# Crystals of space group P3m1 that contain carbon compared by Poisson's ratio, elastic constant C11 and elastic constant C12

We calculate the Poisson's ratio, elastic constant C11 and elastic constant C12 of 13 crystals of space group P3m1 that contain carbon with r2SCAN in the unnamed plane-wave code and collect the values in the table below. The mean atomic mass is not a result of the calculations but follows from the formula.

```json
[
  {"crystal": "TiTa3Al2C2", "Poisson's ratio": 0.22, "mean atomic mass (u)": 84, "C11 (GPa)": 360.6, "C12 (GPa)": 118.5},
  {"crystal": "Ti3Al2WC2", "Poisson's ratio": 0.19, "mean atomic mass (u)": 51, "C11 (GPa)": 340.9, "C12 (GPa)": 77.6},
  {"crystal": "TiVCN", "Poisson's ratio": 0.28, "mean atomic mass (u)": 31, "C11 (GPa)": 561.9, "C12 (GPa)": 175.3},
  {"crystal": "TiAl2Mo3C2", "Poisson's ratio": 0.23, "mean atomic mass (u)": 52, "C11 (GPa)": 342.7, "C12 (GPa)": 86.7},
  {"crystal": "Hf2TaC2N", "Poisson's ratio": 0.22, "mean atomic mass (u)": 96, "C11 (GPa)": 519.7, "C12 (GPa)": 148.3},
  {"crystal": "NbAlC2", "Poisson's ratio": 0.32, "mean atomic mass (u)": 36, "C11 (GPa)": 309.6, "C12 (GPa)": 190.0},
  {"crystal": "Hf3Al2WC2", "Poisson's ratio": 0.20, "mean atomic mass (u)": 100, "C11 (GPa)": 320.4, "C12 (GPa)": 77.0},
  {"crystal": "ZrAl2W3C2", "Poisson's ratio": 0.25, "mean atomic mass (u)": 90, "C11 (GPa)": 333.7, "C12 (GPa)": 100.5},
  {"crystal": "SiC7", "Poisson's ratio": 0.12, "mean atomic mass (u)": 14, "C11 (GPa)": 832.9, "C12 (GPa)": 95.2},
  {"crystal": "TiNbCN", "Poisson's ratio": 0.25, "mean atomic mass (u)": 42, "C11 (GPa)": 492.8, "C12 (GPa)": 115.8},
  {"crystal": "HfTiCN", "Poisson's ratio": 0.26, "mean atomic mass (u)": 63, "C11 (GPa)": 498.4, "C12 (GPa)": 158.2},
  {"crystal": "HfNbCN", "Poisson's ratio": 0.26, "mean atomic mass (u)": 74, "C11 (GPa)": 550.1, "C12 (GPa)": 172.8},
  {"crystal": "Zr2NbCN2", "Poisson's ratio": 0.23, "mean atomic mass (u)": 53, "C11 (GPa)": 486.5, "C12 (GPa)": 136.8}
]
```

Of all entries, NbAlC2 reaches the highest Poisson's ratio (0.32), while SiC7 stays at the lowest (0.12). Crystals with a higher elastic constant C12 mostly have a higher Poisson's ratio as well. Hf2TaC2N and ZrAl2W3C2 go against this tendency: Hf2TaC2N has the higher elastic constant C12 (148.3 GPa against 100.5 GPa), yet its Poisson's ratio is lower (0.22 against 0.25). TiTa3Al2C2 and TiAl2Mo3C2 also break the tendency: TiTa3Al2C2 has the higher elastic constant C12 (118.5 GPa against 86.7 GPa), yet its Poisson's ratio is lower than that of TiAl2Mo3C2 (0.22 against 0.23). The 4 crystals that contain niobium have a mean Poisson's ratio of 0.27, the others one of 0.22.